## Crystals that contain manganese and their calculated maximum atomic spin moments

The following values of maximum atomic spin moments were obtained from PBE calculations in Quantum ESPRESSO 7.5 for 15 crystals that contain manganese. All calculations use crystal structures that had previously been relaxed with PBEsol. The mean atomic mass is given by the formula of each crystal and does not come from the calculations.

```
crystal,structure,mean atomic mass (u),max. spin moment of an atom (μB)
NbMn,Cmmm,74,0.775
MnFe2CoB2,Cmm2,41,1.583
Mn3Fe3Ge2,P-6m2,60,1.747
MnSiN2,P3m1,28,1.774
MnGe,P2_13,64,1.980
SrMnO3,I4/mcm,38,2.222
La2Mn3Ir3Ge4,P2/m,109,2.537
Mn2Co3Ni3,P-4m2,58,2.611
MnS2,Fd-3m,40,2.664
Y2Mn2S3O3,P-4m2,43,2.817
MnPb,P2_13,131,3.300
Mn3AlNi4,Im-3m,53,3.354
Mn2Cu2SbAs,P4mm,72,3.453
Mn3O4,Fd-3m,33,3.567
MnFeO2,C2/m,36,3.906
```

The maximum atomic spin moment is largest for MnFeO2, at 3.906 μB, and smallest for NbMn, at 0.775 μB. No clear connection between the mean atomic mass and the maximum atomic spin moment can be seen among these crystals. The 4 crystals that contain oxygen have a mean maximum atomic spin moment of 3.128 μB, while the others have a mean of 2.343 μB.